Listed below are the elastic constant C13, elastic constant C12, Debye temperature and longitudinal speed of sound of 9 crystals that contain magnesium. All values were calculated with PET-OMat-S using UPET 0.3.1.

| crystal | structure | C13 (GPa) | C12 (GPa) | elastic Debye temperature (K) | longitudinal speed of sound (km/s) |
|---|---|---|---|---|---|
| Mg2HgSe2S | I-4m2 | 40.2 | 27.9 | 214.2 | 3.897 |
| Sr2MgS3 | P-3m1 | 34.8 | 39.1 | 338.3 | 5.268 |
| Ca2MgCdO4 | P3m1 | 61.5 | 90.9 | 392.2 | 6.002 |
| MgGeN2 | R-3m | 46.8 | 110.5 | 788.6 | 8.383 |
| MgZnHgTe3 | P3m1 | 23.0 | 27.0 | 167.1 | 3.171 |
| MgZn4Te5 | R3m | 22.9 | 27.5 | 197.2 | 3.520 |
| Mg3HgSeS3 | P3m1 | 35.5 | 42.6 | 245.3 | 4.432 |
| Y4MgScOs2 | R-3m | 64.1 | 66.5 | 178.7 | 3.673 |
| MgMn6Ga3As3 | P-6m2 | 49.7 | 82.1 | 437.7 | 5.563 |

A tendency is seen for the longitudinal speed of sound to be higher in crystals whose elastic constant C12 is higher. This does not hold for Y4MgScOs2 and Sr2MgS3. The elastic constant C12 of Y4MgScOs2 is higher, 66.5 GPa against 39.1 GPa, while its longitudinal speed of sound is lower, 3.673 km/s against 5.268 km/s. Among the crystals listed, the elastic constant C12 is highest for MgGeN2 at 110.5 GPa and lowest for MgZnHgTe3 at 27.0 GPa.